## Gap between filled and empty levels and maximum atomic spin moment computed for point defects in crystals that contain silicon

Below are gap between filled and empty levels and maximum atomic spin moment of 6 point defects in crystals that contain silicon. All values were calculated with SCAN using VASP. Before the calculations, each structure was relaxed using PBE.

| crystal | crystal structure | defect | gap between filled and empty levels (eV) | max. spin moment of an atom (μB) |
|---|---|---|---|---|
| SiO2 | P4_12_12 | 25% Ga | 0.0 | 0.164 |
| MgSiO3 | C2/m | Ga-doped, cell of 30 atoms | 0.0 | 0.399 |
| Si3Ge3N8 | R3 | N vacancy (next to 3 Ge), cell of 27 atoms | 0.0 | 0.131 |
| Mg2SiSnN4 | C2 | Bi-doped, cell of 32 atoms | 0.4 | 0.241 |
| Si2GeN4 | Cc | Si vacancy (site 1 of 2), cell of 27 atoms | 0.5 | 0.541 |
| SnSiO4 | C222_1 | H interstitial, cell of 25 atoms | 0.7 | 0.418 |

As a rule, the entries with larger maximum atomic spin moments also show larger gaps between filled and empty levels. The trend breaks for Ga-doped MgSiO3 and Bi-doped Mg2SiSnN4. Although the maximum atomic spin moment of Ga-doped MgSiO3 is larger, at 0.399 μB against 0.241 μB, its gap between filled and empty levels of 0.0 eV is smaller than the 0.4 eV of Bi-doped Mg2SiSnN4.